# Values of mean nearest-neighbour distances in crystals of space group P3m1

What follows is a table of mean nearest-neighbour distances for 11 crystals of space group P3m1, computed with r2SCAN in the unnamed plane-wave code. The mean atomic mass is fixed by the formula, so it is not something the calculations produced.

| crystal | mean nearest-neighbour distance (Å) | mean atomic mass (u) |
|---|---|---|
| GePb4C3 | 2.358 | 117.18 |
| GaInAsP | 2.479 | 72.61 |
| NbCrW2N4 | 2.130 | 71.08 |
| GaInSbP | 2.565 | 84.32 |
| CaGeCO | 2.044 | 35.18 |
| Al2InSb2P | 2.599 | 73.88 |
| Hf2VCN2 | 2.172 | 74.66 |
| Al2CuPt | 2.536 | 78.15 |
| InNiCu | 2.540 | 79.02 |
| ZnSnN2 | 2.041 | 53.03 |
| PdTeSe | 2.618 | 104.33 |

The mean nearest-neighbour distance is largest for PdTeSe (2.618 Å) and smallest for ZnSnN2 (2.041 Å). There is a tendency for a larger mean nearest-neighbour distance to go with a higher mean atomic mass. It is a tendency, not a strict rule. The tendency does not hold for Al2InSb2P and GePb4C3. Although Al2InSb2P has a larger mean nearest-neighbour distance (2.599 Å against 2.358 Å), its mean atomic mass (73.88 u) is lower than that of GePb4C3 (117.18 u). Calculations of this sort don't establish that each crystal can be made, and some of them exist only on paper.